# Calculated bulk modulus, elastic constant C33 and Poisson's ratio across crystals that contain tungsten

The table below lists bulk modulus, elastic constant C33 and Poisson's ratio for 14 crystals that contain tungsten, all calculated with EAM in LAMMPS.

| crystal | structure | bulk modulus (GPa) | C33 (GPa) | Poisson's ratio |
|---|---|---|---|---|
| W3Mo | P4/mmm | 294.1 | 490.6 | 0.284 |
| TiCuW | P4/nmm | 145.9 | 186.8 | 0.288 |
| W4Mo3 | I4/mmm | 292.3 | 487.9 | 0.293 |
| Ti2TaW3 | P3m1 | 184.4 | 343.4 | 0.298 |
| W5Mo3 | R32 | 279.4 | 417.6 | 0.302 |
| Ta2W2Mo | I4mm | 243.7 | 371.9 | 0.309 |
| Ta3WMo3 | R3m | 233.2 | 372.0 | 0.314 |
| Ta5W4Mo | P4/mmm | 237.3 | 344.3 | 0.316 |
| Ta3WMo2 | P4/mmm | 225.2 | 325.7 | 0.320 |
| Ti2NiW | P4/mmm | 162.6 | 188.9 | 0.324 |
| Ta8W | I4/mmm | 201.7 | 268.4 | 0.337 |
| Co3AgW2 | R-3m | 222.8 | 339.3 | 0.341 |
| CuPt2W | P4/mmm | 187.7 | 216.4 | 0.383 |
| Ta2Co9W | R3m | 212.4 | 336.0 | 0.395 |

As a rule, crystals with a higher bulk modulus here also have a higher elastic constant C33, though not every pair follows it. The tendency does not hold for Ta3WMo2 compared with Ti2TaW3. Although the bulk modulus of Ta3WMo2 is higher, at 225.2 GPa against 184.4 GPa, its elastic constant C33 of 325.7 GPa is lower than the 343.4 GPa of Ti2TaW3.

For Ti2TaW3 the bulk modulus is 184.4 GPa, for CuPt2W it is 187.7 GPa, which is nearly the same. The elastic constant C33, however, is 343.4 GPa for Ti2TaW3 and 216.4 GPa for CuPt2W. At one end of the elastic constant C33 range we find W3Mo with 490.6 GPa, and at the other end TiCuW with 186.8 GPa.